**Survey of change in volume per atom and substitution energy in lead-doped crystals**

For 7 lead-doped crystals, the change in volume per atom and substitution energy were calculated with PBE in GPAW. The results follow.

```
crystal	crystal structure	defect	change in volume (%)	substitution energy (eV)
AuPtSn4	R-3m	Pb-doped, cell of 24 atoms	0.73	0.27
In2CuAgTe4	I-4	Pb-doped, cell of 32 atoms	1.20	0.77
K2NaInP2	C2/c	Pb-doped, cell of 24 atoms	1.99	1.13
AlInAs2	P-4m2	Pb-doped, +3% biaxial strain in the (001) plane, cell of 32 atoms	1.86	1.40
GaAlAs2	Pmn2_1	Pb-doped, cell of 32 atoms	2.77	1.90
Li3PSe4	I-42m	Pb-doped, cell of 32 atoms	4.99	2.65
Al4C3	R-3m	Pb-doped, cell of 28 atoms	4.75	4.73
```

Crystals with a larger change in volume per atom tend to have a higher substitution energy as well. An exception is Pb-doped K2NaInP2. With a larger change in volume per atom than Pb-doped AlInAs2 (1.99 % and 1.86 %), it has the lower substitution energy (1.13 eV and 1.40 eV). Averaged over the 3 crystals that contain aluminium, the substitution energy is 2.68 eV. The remaining crystals average 1.21 eV. No crystal in the table exceeds the substitution energy of Pb-doped Al4C3, which is 4.73 eV. None falls below that of Pb-doped AuPtSn4, which is 0.27 eV. The defects carry no charge. Atoms removed or added are exchanged with the pure elements.